# Maximum shift of a host atom, gap between filled and empty levels, outward shift of the neighbours and defect formation energy of point defects in crystals that contain zinc

What follows is a table of 6 point defects in crystals that contain zinc with their maximum shift of a host atom, gap between filled and empty levels, outward shift of the neighbours and defect formation energy. None of the values is measured. All were calculated at the r2SCAN level using the unnamed code.

```
crystal      crystal structure                                               defect  max. shift of a host atom (Å)  gap between filled and empty levels (eV)  mean outward shift of neighbours (Å)  defect formation energy (eV)
ScZn3GaO6                  R3m           Zn vacancy (site 3 of 3), cell of 32 atoms                            0.3                                      0.00                                  0.27                          6.28
MgZn3Se2S2                P3m1  S vacancy (next to 3 Mg and 1 Zn), cell of 31 atoms                            0.6                                      1.92                                 -0.24                          4.39
Zn3Cd4SeS6                 R3m           Cd vacancy (site 1 of 4), cell of 41 atoms                            0.2                                      0.00                                 -0.18                          4.28
MgZnCd2S4                 P3m1  S vacancy (next to 3 Cd and 1 Zn), cell of 31 atoms                            0.5                                      1.81                                 -0.24                          2.93
ZnHg2Te3                    Cm           Zn vacancy (site 1 of 2), cell of 23 atoms                            0.2                                      0.00                                 -0.14                          2.09
Zn2Hg3Te4Se                R3m    Se-on-Hg antisite (site 2 of 3), cell of 30 atoms                            0.9                                      0.45                                  0.02                          1.49
```

- There is a tendency here: where the maximum shift of a host atom is larger, the gap between filled and empty levels is mostly larger as well.
- The tendency does not always hold. For the Se-on-Hg antisite in Zn2Hg3Te4Se the maximum shift of a host atom is 0.9 Å, for the S vacancy in MgZn3Se2S2 it is 0.6 Å. The gap between filled and empty levels of the Se-on-Hg antisite in Zn2Hg3Te4Se is 0.45 eV, which is smaller than the 1.92 eV of the S vacancy in MgZn3Se2S2.
- The mean gap between filled and empty levels is 1.24 eV for the 3 crystals that contain sulfur and 0.15 eV for all the others.

We treat the defects as neutral, with energies for atoms exchanged with the pure elements.